Defect formation energy and gap between filled and empty levels of point defects in crystals that contain oxygen

This table holds calculated defect formation energy and gap between filled and empty levels for 6 point defects in crystals that contain oxygen. The method is PBE, the program CP2K 2026.2.

```
crystal,crystal structure,defect,defect formation energy (eV),gap between filled and empty levels (eV)
MnAs2O6,P-31m,"As vacancy, cell of 26 atoms",5.404,0.000
ZrO2,Pbcn,"Zr vacancy, cell of 23 atoms",16.604,0.016
BiVO4,Pbcn,"Bi-on-V antisite, cell of 48 atoms",7.955,1.853
Mg2ZnO3,C2/m,"O vacancy (site 1 of 2), cell of 35 atoms",5.337,2.247
Al2GaInO6,R3,"In-on-Al antisite (site 1 of 2), cell of 40 atoms",4.547,2.803
LuYTa2O8,C2,"O interstitial, cell of 25 atoms",1.551,3.600
```

The defect formation energy ranges from 1.551 eV for the O interstitial in LuYTa2O8 to 16.604 eV for the Zr vacancy in ZrO2. In most cases, the crystals with the higher defect formation energy have the smaller gap between filled and empty levels. Compare the Zr vacancy in ZrO2 with the As vacancy in MnAs2O6: defect formation energy 16.604 eV against 5.404 eV, gap between filled and empty levels 0.016 eV against 0.000 eV. The defect formation energy of the Zr vacancy in ZrO2 is higher, and still its gap between filled and empty levels is larger. The As vacancy in MnAs2O6 and the O vacancy in Mg2ZnO3 have nearly the same defect formation energy, 5.404 eV and 5.337 eV, but clearly different gaps between filled and empty levels, 0.000 eV and 2.247 eV. Defect energies are for neutral defects, with atoms exchanged with the pure elements.